The table lists 11 point defects in crystals that contain cobalt with their defect formation energy, outward shift of the neighbours and maximum shift of a host atom. We calculate all values with SevenNet-l3i5 in SevenNet 0.13.0.

| crystal | crystal structure | defect | defect formation energy (eV) | mean outward shift of neighbours (Å) | max. shift of a host atom (Å) |
|---|---|---|---|---|---|
| CoNi3Si8 | Pmmm | Co-on-Ni antisite (site 2 of 2), cell of 24 atoms | -0.4 | -0.02 | 0.022 |
| FeCo3 | Cu3Au type | Fe-on-Co antisite, cell of 32 atoms | -0.2 | 0.03 | 0.050 |
| Fe3Co2 | I4/mmm | Fe-on-Co antisite, cell of 25 atoms | 0.1 | 0.04 | 0.046 |
| Fe7Co | Im-3m | Fe-on-Co antisite, cell of 32 atoms | 0.1 | 0.00 | 0.018 |
| Al2CoAg | P4/mmm | Co-on-Ag antisite, cell of 32 atoms | 0.1 | -0.06 | 0.063 |
| Co2NiSi6 | P-3m1 | Ni-on-Si antisite (next to 1 Co and 3 Ni), cell of 36 atoms | 0.3 | 0.13 | 0.162 |
| CoS2 | Pa-3 | Co-on-S antisite, cell of 24 atoms | 1.0 | 0.07 | 0.115 |
| GaFe2Co3 | P4/mmm | Co vacancy (next to 6 Co and 8 Fe), cell of 23 atoms | 1.3 | -0.03 | 0.121 |
| TiCoSi | P-62m | Co-on-Si antisite (next to 6 Co and 3 Ti), cell of 27 atoms | 1.9 | 0.01 | 0.188 |
| Al6CoPt3 | P3m1 | Al vacancy (site 1 of 6), cell of 29 atoms | 2.1 | -0.04 | 0.194 |
| CoSi2 | fluorite | Co-on-Si antisite, cell of 48 atoms | 2.6 | 0.15 | 0.164 |

Compare the outward shift of the neighbours with the defect formation energy. No clear trend links them in this set.

We treat the defects as neutral. The energies refer to atoms exchanged with the pure elements.